**Table of distance to the site's neighbours, density of states near the Fermi level and substitution energy for phosphorus-doped crystals that contain arsenic**

This table contains calculated values of the distance to the site's neighbours, density of states near the Fermi level and substitution energy for 11 phosphorus-doped crystals that contain arsenic. The calculations were made with PBE in VASP.

```
crystal,crystal structure,defect,mean distance to neighbours (Å),DOS within 0.4 eV of the Fermi level (states/eV per atom),substitution energy (eV)
ZrAs2,Pnma,"P-doped, cell of 24 atoms",2.85,0.2,-0.1
SnAs,rock salt,"P-doped, cell of 32 atoms",2.84,0.4,0.1
Hf3As2S3,P-62m,"P-doped, cell of 24 atoms",2.82,0.2,-0.1
Mg2CuAgAs2,P-4m2,"P-doped, cell of 24 atoms",2.72,0.1,0.0
TiAs,P6_3/mmc,"P-doped, cell of 32 atoms",2.56,0.6,-0.3
PdAs2,Pa-3,"P-doped, cell of 24 atoms",2.44,0.3,0.0
CuAgAs2Te2,Pmn2_1,"P-doped, cell of 24 atoms",2.39,0.3,0.4
BaRu2As2,I4/mmm,"P-doped, cell of 25 atoms",2.31,0.4,-0.7
BaTi2As2O,P4/mmm,"P-doped, cell of 24 atoms",2.29,0.7,4.9
CaNi2As2,I4/mmm,"P-doped, cell of 25 atoms",2.28,0.5,-0.5
NaLiFe2As2,P4mm,"P-doped, cell of 24 atoms",2.21,0.6,-0.7
```

P-doped BaTi2As2O has the highest density of states near the Fermi level of the table, 0.7 states/eV per atom, and P-doped Mg2CuAgAs2 the lowest, 0.1 states/eV per atom. A tendency is seen for the density of states near the Fermi level to be lower in crystals whose distance to the site's neighbours is larger.

An exception is P-doped TiAs: its distance to the site's neighbours is larger than that of P-doped BaRu2As2 (2.56 Å against 2.31 Å), yet its density of states near the Fermi level is higher (0.6 states/eV per atom against 0.4 states/eV per atom). Despite almost equal values of distance to the site's neighbours, 2.31 Å for P-doped BaRu2As2 and 2.29 Å for P-doped BaTi2As2O, the density of states near the Fermi level is 0.4 states/eV per atom for the one and 0.7 states/eV per atom for the other. Only neutral defects are considered, and the pure elements serve as the source and sink of the exchanged atoms.